Below, the density and net spin moment per atom of 19 crystals of space group P3m1 are shown. These values were obtained from LDA calculations in VASP.

<table>
<tr><th>crystal</th><th>density (g/cm³)</th><th>net moment per atom (μB)</th></tr>
<tr><td>CoCuRhIr</td><td>14.01</td><td>0.564</td></tr>
<tr><td>CoNiCuIr</td><td>13.32</td><td>0.613</td></tr>
<tr><td>Co5NiPd2</td><td>10.46</td><td>1.113</td></tr>
<tr><td>InCoNi</td><td>9.94</td><td>0.410</td></tr>
<tr><td>Re2TeS3</td><td>8.95</td><td>0.000</td></tr>
<tr><td>Co7Si2Ge2</td><td>8.32</td><td>0.061</td></tr>
<tr><td>MgMn2BiSb</td><td>7.99</td><td>0.102</td></tr>
<tr><td>ZrCr2MoN4</td><td>7.83</td><td>0.000</td></tr>
<tr><td>LaNdO3</td><td>7.40</td><td>0.600</td></tr>
<tr><td>GdYO3</td><td>7.40</td><td>1.400</td></tr>
<tr><td>ReMoSeS3</td><td>7.25</td><td>0.036</td></tr>
<tr><td>BaMn2BiSb</td><td>7.07</td><td>0.001</td></tr>
<tr><td>SrMn2BiSb</td><td>6.96</td><td>0.002</td></tr>
<tr><td>GdScO3</td><td>6.89</td><td>1.400</td></tr>
<tr><td>CaMn2BiSb</td><td>6.82</td><td>0.003</td></tr>
<tr><td>Ti2NbVCr2N6</td><td>6.62</td><td>0.308</td></tr>
<tr><td>MnCd2NiO4</td><td>6.29</td><td>0.788</td></tr>
<tr><td>MnCdO2</td><td>5.96</td><td>1.195</td></tr>
<tr><td>ZnCoO2</td><td>5.91</td><td>0.654</td></tr>
</table>

For MgMn2BiSb 0.102 μB, CaMn2BiSb 0.003 μB, SrMn2BiSb 0.002 μB, BaMn2BiSb 0.001 μB, a single element moves down its group. Each step lowers the net spin moment per atom. Between net spin moment per atom and density, no clear connection appears in this table. If only the 6 crystals that contain oxygen are taken, the mean net spin moment per atom is 1.006 μB. For the others, the mean is 0.247 μB.

It is known that LDA usually gives slightly smaller volumes than measured. The densities are thus slightly too high.